Listed below are density of states near the Fermi level, distance to the site's neighbours and change in volume per atom of 11 point defects in crystals that contain iridium. All values were calculated with PBEsol using VASP 6.6.1.

```
crystal     crystal structure                                            defect  DOS within 0.4 eV of the Fermi level (states/eV per atom)  mean distance to neighbours (Å)  change in volume (%)
Co2Ir                   P-3m1  25% Ni, −0.8% biaxial strain in the (0001) plane                                                       1.12                           2.5550                −1.351
IrRu                  WC type                                          12.5% Fe                                                       0.95                           2.6712                −0.890
TaCo2Ir                P4/mmm                                            25% Ti                                                       0.92                           2.5946                −1.193
YIr2              cubic Laves                        Pd-doped, cell of 24 atoms                                                       0.69                           2.6757                 0.141
ZrIr2MoSi2             Pmn2_1                        Ni-doped, cell of 24 atoms                                                       0.53                           2.3964                −1.010
PtIrO4                   Cmmm                         N-doped, cell of 24 atoms                                                       0.52                           1.9428                −0.223
RhIrO4                 Pmn2_1                                           6.25% N                                                       0.47                           1.8973                 0.161
Al4Co2CuIr               R-3m                        Au-doped, cell of 32 atoms                                                       0.46                           2.6009                 1.456
Al4NiPt2Ir               Pmm2                                          12.5% Cd                                                       0.36                           2.8749                 3.463
LaIrSi3                  I4mm                                          16.7% Al                                                       0.32                           2.6189                 1.814
BaIr2B2                I4/mmm                         C-doped, cell of 25 atoms                                                       0.29                           2.0935                −0.832
```

Change in volume per atom and density of states near the Fermi level tend to move in opposite directions in this table. An exception is RhIrO4 with 6.25% N. Its change in volume per atom, 0.161 %, is larger than that of C-doped BaIr2B2, −0.832 %, but its density of states near the Fermi level, 0.47 states/eV per atom, is higher than the 0.29 states/eV per atom of C-doped BaIr2B2. The density of states near the Fermi level averages 0.83 states/eV per atom among the 3 crystals that contain cobalt and 0.52 states/eV per atom among the rest.